Calculations with LDA in FLEUR have now been completed for 17 crystals of two elements, and the table presents the resulting effective hole mass and effective electron mass. The structures used here were relaxed beforehand with PBE. Unlike the other columns, the mean atomic mass was not calculated but derived from the formula.

```
crystal	structure	hole mass (mₑ)	electron mass (mₑ)	mean atomic mass (u)
Cu2O	Pn-3m	0.43	0.9	47.7
CaO	rock salt	0.83	0.6	28.0
SrO	rock salt	0.82	0.5	51.8
BaO	rock salt	1.05	0.5	76.7
GeC7	P-43m	0.36	0.4	19.6
SiO2	rutile	1.25	0.4	20.0
SiC7	P-43m	0.42	0.4	14.0
AlN	zinc blende	0.66	0.4	20.5
SiC	P6_3mc	0.62	0.4	20.0
MgO	rock salt	0.84	0.3	20.2
AlP	zinc blende	0.33	0.3	29.0
BAs	zinc blende	0.23	0.3	42.9
Ga2O3	R-3c	1.39	0.2	37.5
CuCl	wurtzite	0.69	0.2	49.5
SnO2	rutile	1.35	0.2	50.2
CdS	zinc blende	0.23	0.1	72.2
SnC	P6_3mc	0.20	0.1	65.4
```

At the upper end of the range, Ga2O3 reaches an effective hole mass of 1.39 mₑ. At the lower end stands SnC, with 0.20 mₑ. A comparison of effective hole mass and effective electron mass across the table reveals no clear trend.

For the series MgO 0.84 mₑ, CaO 0.83 mₑ, SrO 0.82 mₑ, BaO 1.05 mₑ, which changes one element down a group, the effective hole mass shows no steady trend. Averaged over the 8 crystals that contain oxygen, the effective hole mass is 0.99 mₑ. For the remaining crystals the mean is 0.42 mₑ.